Let's start with the table. It has 10 point defects in crystals that contain iron, and the density of states near the Fermi level, maximum atomic spin moment and maximum shift of a host atom for each come from calculations with PBEsol in the unnamed plane-wave code.

```
crystal       crystal structure                                                defect  DOS within 0.4 eV of the Fermi level (states/eV per atom)  max. spin moment of an atom (μB)  max. shift of a host atom (Å)
FeCoB2                   Pmn2_1                          Fe vacancy, cell of 31 atoms                                                      0.655                               1.3                          0.096
Ba2FeBiO6                 Fm-3m                      H interstitial, cell of 31 atoms                                                      0.358                               2.2                          0.404
MnFe3                    P4/mmm  Fe vacancy (next to 4 Fe and 4 Mn), cell of 31 atoms                                                      1.172                               2.4                          0.062
Fe9CoPt2                   P2/m     Pt-on-Fe antisite (site 3 of 6), cell of 24 atoms                                                      0.899                               2.8                          0.091
KFeF3                    I4/mcm                      O interstitial, cell of 31 atoms                                                      0.498                               3.5                          2.590
FeNiB                      Ima2                    B-on-Ni antisite, cell of 24 atoms                                                      0.745                               1.9                          0.221
Fe6PdPt                  P4/mmm            Fe vacancy (site 2 of 2), cell of 31 atoms                                                      1.118                               2.7                          0.103
MnFe2Ni5                   C222            Ni vacancy (site 1 of 4), cell of 31 atoms                                                      1.064                               3.0                          0.105
Sr2Fe2Se2OF2             I4/mmm                          Sr vacancy, cell of 35 atoms                                                      0.572                               3.1                          0.272
GaFe6Bi                   P-6m2            Fe vacancy (site 1 of 2), cell of 23 atoms                                                      0.821                               2.3                          0.204
```

For maximum shift of a host atom, the two ends are the O interstitial in KFeF3 at 2.590 Å and the Fe vacancy in MnFe3 at 0.062 Å. There's a tendency here in the other direction. Where the density of states near the Fermi level is higher, the maximum shift of a host atom is usually smaller. If you compare the Fe vacancy in Fe6PdPt with the Pt-on-Fe antisite in Fe9CoPt2, it goes against the trend. The Fe vacancy in Fe6PdPt has the higher density of states near the Fermi level (1.118 states/eV per atom against 0.899 states/eV per atom), and still its maximum shift of a host atom (0.103 Å) is larger than that of the Pt-on-Fe antisite in Fe9CoPt2 (0.091 Å).